Results for crystals that contain silicon: density and volume per atom

Below are the density and volume per atom for 20 crystals that contain silicon. I obtained every value from PBEsol calculations run in SIESTA.

| crystal | structure | density (g/cm³) | volume per atom (Å³) |
|---|---|---|---|
| Si2GeSnO8 | Cmm2 | 5.52 | 9.4 |
| AgSiBO4 | I-4 | 4.46 | 11.2 |
| Hf2SiN4 | spinel | 9.13 | 11.5 |
| GaCu6Si | Pmm2 | 8.42 | 11.8 |
| YScSi2O7 | C2 | 3.78 | 12.0 |
| In2SiGeO7 | Cm | 5.34 | 12.5 |
| Co2NiRuSi8 | I4/mmm | 5.23 | 13.3 |
| Zr3Si3N8 | Pm | 4.11 | 13.6 |
| HfSi2GeSn2N8 | Pm | 5.72 | 13.6 |
| TiPtSi2 | Pmmm | 8.87 | 14.0 |
| CoPd3Si3Ge | Pm | 7.87 | 14.1 |
| SiPbC2 | R3m | 7.56 | 14.2 |
| Pd4SiGe | Pmn2_1 | 10.05 | 14.5 |
| Pt2WSi3 | Pmc2_1 | 12.42 | 14.7 |
| ZrTi3Si3Ge | Pm | 5.21 | 15.6 |
| LaFe2Si2 | I4/mmm | 6.48 | 15.7 |
| CaCu2Si2 | Fmmm | 4.67 | 15.9 |
| Si2Ge | P3m1 | 3.36 | 21.2 |
| Si4GeSn | Imm2 | 3.66 | 23.0 |
| SiPb2C | P-4m2 | 7.71 | 24.5 |

Pt2WSi3 comes out with the highest density in the table, 12.42 g/cm³, while the lowest density, 3.36 g/cm³, belongs to Si2Ge. As far as these results go, there is no clear link between density and volume per atom. Throughout, density equals the mean atomic mass over the volume per atom, times 1.6605 when the mass is in u, the volume in Å³ and the density in g/cm³. I compared SiPbC2 and SiPb2C, whose density is almost the same at 7.56 g/cm³ and 7.71 g/cm³. Their volume per atom, however, is clearly different, 14.2 Å³ for the first and 24.5 Å³ for the second.